In this section we compare 7 crystals that contain molybdenum. With r2SCAN in VASP 6.6.1, we calculate their band gaps, which the table lists. We first relax all structures with r2SCAN+rVV10 and then carry out the calculations on them. We do not calculate the mean atomic mass. We take it from the formula of each crystal.

```
crystal     structure  mean atomic mass (u)  band gap (eV)
MoS3             Pnma                    48          0.878
Mo2Te3S            Cm                   101          0.750
TaW2MoS8         Pmm2                    75          0.000
Mo4Te7Se           Pm                   113          0.819
TiTaMo2Te8       Pmm2                   120          0.000
NbW2MoS8        P-6m2                    68          0.000
WMo3Te8          Imm2                   124          0.908
```

The mean atomic mass does not follow the band gap in any clear way here.